## Calculated density of states near the Fermi level and defect formation energy of point defects in crystals that contain indium

Each of the 7 point defects in crystals that contain indium below appears with its density of states near the Fermi level and defect formation energy. The values come from calculations with PBE in GPAW.

| crystal | crystal structure | defect | DOS within 0.4 eV of the Fermi level (states/eV per atom) | defect formation energy (eV) |
|---|---|---|---|---|
| AlIn2P3 | P-3m1 | P vacancy (next to 6 In), cell of 23 atoms | 0.309 | -0.111 |
| KInSn | half-Heusler | Sn-on-In antisite, cell of 24 atoms | 0.186 | 0.035 |
| InAu2SnSb2 | R3m | Sb vacancy (10-fold site), cell of 23 atoms | 0.435 | 0.163 |
| InCu2Ag3 | P-6m2 | Cu-on-Ag antisite (next to 12 Ag), cell of 24 atoms | 0.294 | 0.376 |
| Mg5In | P-62m | Mg vacancy (next to 2 In and 10 Mg), cell of 35 atoms | 0.371 | 0.588 |
| InN | I4/mmm | H interstitial, −0.75% biaxial strain in the (001) plane, cell of 33 atoms | 0.054 | 0.906 |
| InPt5As | P4/mmm | Pt-on-As antisite, cell of 28 atoms | 0.498 | 2.106 |

At the top of the range in density of states near the Fermi level stands the Pt-on-As antisite in InPt5As with 0.498 states/eV per atom. At the bottom stands the H interstitial in InN with 0.054 states/eV per atom. We find no clear connection between the defect formation energy and the density of states near the Fermi level among these crystals. The calculations treat the defects as neutral and take the pure elements as the source and sink of exchanged atoms.